## Crystals that contain gold and their mean nearest-neighbour distance and bulk modulus

Here we collect 11 crystals that contain gold. For each one the table gives the mean nearest-neighbour distance and bulk modulus, calculated with PET-OMat-S using UPET 0.3.1.

```
crystal     structure  mean nearest-neighbour distance (Å)  bulk modulus (GPa)
Mn3AuIrMo3         Pm                                2.528               243.4
Cu3Au2           C2/m                                2.635               136.8
BeAu             R-3m                                2.505               132.0
Al2NiAu          P3m1                                2.556               119.6
Zr5AuSn3     P6_3/mcm                                2.924               107.2
NiAuSn2          P3m1                                2.635                89.2
CuAu2Sn3           Cm                                2.723                74.9
InAu6Bi5          R32                                2.900                68.5
LaAuSb2        P4/nmm                                3.060                61.0
Y3Au3SeS5          R3                                2.590                46.0
Au2SiS3            Cc                                2.217                15.8
```

We do not see any clear link between mean nearest-neighbour distance and bulk modulus for these crystals. The mean nearest-neighbour distance ranges from 2.217 Å for Au2SiS3 up to 3.060 Å for LaAuSb2.